Table of formation energy, volume per atom and density for 14 crystals of three elements. The calculations were done in UPET with PET-MAD-S 1.6.

```
crystal,structure,formation energy (eV/atom),volume per atom (Å³),density (g/cm³)
Si5PbC6,Cm,0.09,11.530,5.037
SiCN2,Pmn2_1,-0.10,8.911,3.173
Ag3Pd3Sn2,Pmm2,-0.21,17.305,10.559
Zr4AgAu,P4/mmm,-0.28,21.321,8.693
TaVAl6,P4/mmm,-0.35,15.024,5.440
Ga5In3N8,P3m1,-0.39,12.912,6.471
Al2SbAs,Pmm2,-0.41,26.082,3.989
Zn3Te2S,C222,-0.69,25.290,5.290
Al2RhIr,P4/mmm,-1.10,13.359,10.848
ZrV3N4,I4/mmm,-1.28,9.649,6.455
Mg4ZnS5,C2/m,-1.50,17.387,3.084
Sc2VN3,P-3m1,-1.88,10.188,4.968
Hf3Ti4N7,Immm,-1.95,10.526,9.296
Li2GeF6,P321,-2.98,10.221,3.619
```

Knowing the density here doesn't tell you much about the volume per atom. We get density by dividing the mean atomic mass (in u) by the volume per atom (in Å³) and multiplying by 1.6605, which gives g/cm³.